Table of maximum shift of a host atom and defect formation energy for point defects in crystals that contain germanium

This data set holds 7 point defects in crystals that contain germanium with their maximum shift of a host atom and defect formation energy, all calculated with PBE using Quantum ESPRESSO.

| crystal | crystal structure | defect | max. shift of a host atom (Å) | defect formation energy (eV) |
|---|---|---|---|---|
| Ga4GeO8 | C2/m | Ge-on-Ga antisite (4-fold site), cell of 26 atoms | 0.1 | 2.062 |
| SiGe | Pmma | Si interstitial, cell of 33 atoms | 0.1 | 3.761 |
| Ge3N4 | P31c | N vacancy (site 2 of 4), cell of 27 atoms | 0.1 | 2.412 |
| ZrHfGe2O8 | I-4 | Zr-on-Ge antisite (site 2 of 2), cell of 24 atoms | 0.2 | −4.756 |
| Ru4Ge3C | R3 | Ru vacancy (site 2 of 2), cell of 31 atoms | 0.4 | 1.371 |
| LaAuGe | P6_3mc | N interstitial, cell of 25 atoms | 0.5 | −0.544 |
| SiGeO4 | Cmmm | O vacancy (next to 1 Ge and 2 Si), +1.6% biaxial strain in the (001) plane, cell of 23 atoms | 0.7 | 4.296 |

The defect formation energy and the maximum shift of a host atom showed no clear relation in this table. The O vacancy in SiGeO4 came out with the highest defect formation energy (4.296 eV), while the Zr-on-Ge antisite in ZrHfGe2O8 had the lowest (−4.756 eV). Each defect was neutral, and its energy was referenced to the pure elements with which atoms were exchanged.